Volume per atom and maximum atomic spin moment of crystals that contain strontium

For 8 crystals that contain strontium, the volume per atom and maximum atomic spin moment were calculated with PBE+U in VASP, and the results are collected in the table.

\begin{tabular}{lrrr}
\hline
crystal & structure & volume per atom (Å³) & max. spin moment of an atom (μB) \\
\hline
SrAl2Fe2O7 & C2/c & 14.48 & 4.2 \\
Sr2Al3CoO8 & P2\_1 & 14.48 & 3.0 \\
Sr2MnAl3O8 & P2\_1 & 14.30 & 3.8 \\
Sr2NbVO7 & Cmc2\_1 & 13.76 & 0.0 \\
SrFe2F7 & C2 & 13.61 & 4.4 \\
Sr2Mg2FeF10 & C2/m & 13.10 & 3.8 \\
Sr2YNi3O7 & Pmm2 & 12.93 & 1.7 \\
SrScFe2O5 & Pmma & 12.76 & 4.2 \\
\hline
\end{tabular}

The largest maximum atomic spin moment in the table belongs to SrFe2F7 (4.4 μB), the smallest to Sr2NbVO7 (0.0 μB). In this table, the maximum atomic spin moment and the volume per atom show no clear relation to each other.